# Calculated defect formation energy, maximum shift of a host atom and outward shift of the neighbours for nickel vacancies

The table lists defect formation energy, maximum shift of a host atom and outward shift of the neighbours for 7 nickel vacancies. All values were calculated with PET-MAD-S 1.6 in UPET 0.3.1.

```
crystal  crystal structure                        defect  defect formation energy (eV)  max. shift of a host atom (Å)  mean outward shift of neighbours (Å)
CaNi2          cubic Laves  Ni vacancy, cell of 23 atoms                          1.30                          0.114                                  0.08
NiAs2                 Pa-3  Ni vacancy, cell of 23 atoms                          2.38                          0.060                                  0.03
NiB                   Cmcm  Ni vacancy, cell of 23 atoms                          1.25                          0.083                                 -0.01
Ni2B                I4/mcm  Ni vacancy, cell of 23 atoms                          0.89                          0.130                                 -0.03
AlNi             CsCl type  Ni vacancy, cell of 31 atoms                         -0.38                          0.044                                 -0.04
GaNi             CsCl type  Ni vacancy, cell of 31 atoms                         -0.52                          0.067                                 -0.07
NiSi                 P2_13  Ni vacancy, cell of 31 atoms                          0.25                          0.189                                 -0.09
```

Outward shift of the neighbours says little about maximum shift of a host atom in this set. No clear pattern shows. The maximum shift of a host atom of the Ni vacancy in NiSi is 0.189 Å, the largest here. The maximum shift of a host atom of the Ni vacancy in AlNi is 0.044 Å, the smallest here. The defects are neutral. Their energies are for atoms exchanged with the pure elements.